Results for films with (100) faces: band gap, mean nearest-neighbour distance, ionisation energy and surface energy

We ran HSE06 calculations in the unnamed plane-wave code for 9 films with (100) faces. The table gives the resulting band gap, mean nearest-neighbour distance, ionisation energy and surface energy for each of them.

```
crystal         crystal structure    film  band gap (eV)  mean nearest-neighbour distance (Å)  ionisation energy (eV)  surface energy (J/m²)
BiVO4(100)               I4_1/amd  11.0 Å            3.8                                 1.79                   8.183                   0.29
SrO2(100)                    Cmcm  12.9 Å            3.9                                 1.81                   5.052                   0.39
Ca2PtO4(100)                 Pbam  14.3 Å            1.6                                 2.09                   5.202                   1.97
GaAg2BS4(100)                 I-4   5.5 Å            2.6                                 2.09                   5.909                   0.46
ZnP2(100)                  Pna2_1  13.8 Å            2.2                                 2.23                   5.370                   0.53
Ag3AsS4(100)               Pmn2_1  15.5 Å            2.2                                 2.31                   6.390                   0.23
Zn3Hg2Se5(100)               Imm2   6.2 Å            2.2                                 2.47                   6.090                   0.29
SrAlGaSe4(100)             P4/nbm   7.7 Å            3.4                                 2.51                   6.762                   0.19
Sr3SiO(100)                  Pnma  10.6 Å            0.5                                 2.63                   1.985                   0.60
```

On the whole, a higher ionisation energy tends to come with a lower surface energy. ZnP2(100) and SrO2(100) go against this tendency. With an ionisation energy of 5.370 eV, ZnP2(100) is above SrO2(100) (5.052 eV), while the surface energy of ZnP2(100), 0.53 J/m², is higher than that of SrO2(100), 0.39 J/m². The surface energy is highest for Ca2PtO4(100) (1.97 J/m²) and lowest for SrAlGaSe4(100) (0.19 J/m²). Splitting the table helps here: the 4 crystals that contain oxygen have an average surface energy of 0.81 J/m², the other crystals one of 0.34 J/m².